Net spin moment per atom and density of states near the Fermi level of crystals of space group Imm2

Calculated values of the net spin moment per atom and density of states near the Fermi level are reported for 13 crystals of space group Imm2. SIESTA 5.4.2 was used throughout, with PBE as the method. The values of the mean atomic mass follow from the formula of each crystal and are not computed quantities.

| crystal | net moment per atom (μB) | DOS within 0.2 eV of the Fermi level (states/eV per atom) | mean atomic mass (u) |
|---|---|---|---|
| Co4NiRh2 | 1.18 | 1.31 | 71 |
| Co3NiCu | 1.11 | 1.03 | 60 |
| Fe2CoNi | 1.84 | 0.98 | 57 |
| YHfFe2Co2 | 0.86 | 0.89 | 83 |
| YZrFe2Co2 | 0.84 | 0.88 | 68 |
| BeCo2O3 | 1.00 | 0.82 | 29 |
| FeNiPt | 1.28 | 0.80 | 103 |
| ZrTi2TaVN5 | 0.12 | 0.52 | 49 |
| Sr2RhS2O2 | 0.09 | 0.51 | 53 |
| Zn2CrTe3 | 0.67 | 0.42 | 94 |
| ZrTiCrN3 | 0.37 | 0.34 | 39 |
| Zn2CoTe3 | 0.46 | 0.31 | 95 |
| ZrHfCr3N5 | 0.80 | 0.28 | 50 |

The largest net spin moment per atom in the table is found for Fe2CoNi (1.84 μB), and the smallest for Sr2RhS2O2 (0.09 μB). On the whole, crystals with a larger net spin moment per atom are found to have a higher density of states near the Fermi level. Contrary to this tendency, ZrHfCr3N5 has a larger net spin moment per atom than ZrTi2TaVN5 (0.80 μB against 0.12 μB), while its density of states near the Fermi level is lower (0.28 states/eV per atom against 0.52 states/eV per atom). The 4 crystals that contain nickel have a mean net spin moment per atom of 1.35 μB, compared with 0.58 μB for the others.